### Minimum direct gap, ionisation energy and electron affinity across single layers

The table below lists the minimum direct gap, ionisation energy and electron affinity of 8 single layers, all calculated with HSE06 in Quantum ESPRESSO 7.5. Before these calculations, the structures had been relaxed with r2SCAN+D3(BJ), which is another method.

```
crystal  minimum direct gap (eV)  ionisation energy (eV)  electron affinity (eV)
TiS3                        1.12                   5.849                     4.7
MoS2                        2.28                   6.412                     4.2
ZrS2                        2.60                   7.123                     5.1
SiP                         2.70                   6.291                     3.6
ZrNCl                       3.21                   7.380                     4.5
CdCl2                       5.19                   8.878                     3.7
ScAlCl6                     5.41                   8.973                     3.6
BeCl2                       7.78                   8.504                     1.2
```

Going up in minimum direct gap, the ionisation energy mostly goes up as well: a larger minimum direct gap tends to come with a higher ionisation energy. SiP and MoS2 go against it. The minimum direct gap of SiP is larger than that of MoS2 (2.70 eV and 2.28 eV), but the ionisation energy of SiP is lower: 6.291 eV compared with 6.412 eV.

The 4 crystals that contain chlorine have a mean ionisation energy of 8.434 eV. The rest come to 6.419 eV. At the top end for ionisation energy is ScAlCl6 with 8.973 eV. At the bottom is TiS3 with 5.849 eV.